The lattice parameter a and density of crystals of space group P312

For 9 crystals of space group P312, the lattice parameter a and density were calculated with SevenNet-0 using SevenNet, and the results are collected in the following table.

| crystal | a (Å) | density (g/cm³) |
|---|---|---|
| SrMnTeO6 | 5.16 | 4.81 |
| SrHf2Si6PbO18 | 6.70 | 4.69 |
| SrGeTeSe6 | 6.77 | 4.72 |
| V6CN2 | 4.95 | 6.00 |
| Nb6CN2 | 5.39 | 7.88 |
| SrGeTeS6 | 6.40 | 3.42 |
| Ta6CN2 | 5.35 | 15.13 |
| TiSnO4 | 5.95 | 2.48 |
| ScInCu2O4 | 5.73 | 5.33 |

Of the crystals listed, SrGeTeSe6 has the largest lattice parameter a (6.77 Å), while the smallest lattice parameter a belongs to V6CN2 (4.95 Å). On the whole, the lattice parameter a runs against the density, with crystals of higher density mostly showing a smaller lattice parameter a.

A counterexample is provided by SrGeTeSe6, whose density of 4.72 g/cm³ is higher than the 2.48 g/cm³ of TiSnO4, while its lattice parameter a of 6.77 Å is larger than that of TiSnO4, which is 5.95 Å. Comparing SrMnTeO6 with SrGeTeSe6 is instructive here: their density differs only slightly, 4.81 g/cm³ against 4.72 g/cm³, while their lattice parameter a is clearly different, 5.16 Å against 6.77 Å.